We calculated the density and Drude plasma energy of 6 crystals that contain lithium with PBEsol, using VASP. The results are collected in the table.

```
crystal     structure  density (g/cm³)  Drude plasma energy (eV)
Li2TlAu         F-43m              9.9                      7.10
LiZnGe         P6_3mc              5.1                      6.75
Li2MgIn       Heusler              3.5                      6.65
Li2Sn    antifluorite              3.2                      5.82
Na2Li          I4/mcm              0.9                      5.51
Ca2LiAl       Heusler              1.8                      2.82
```

The highest density in the table belongs to Li2TlAu, at 9.9 g/cm³. The lowest belongs to Na2Li, at 0.9 g/cm³. Crystals with a higher density mostly have a higher Drude plasma energy as well. One exception is Ca2LiAl. Its density is higher than that of Na2Li (1.8 g/cm³ against 0.9 g/cm³), and still its Drude plasma energy, at 2.82 eV, is lower than that of Na2Li, at 5.51 eV.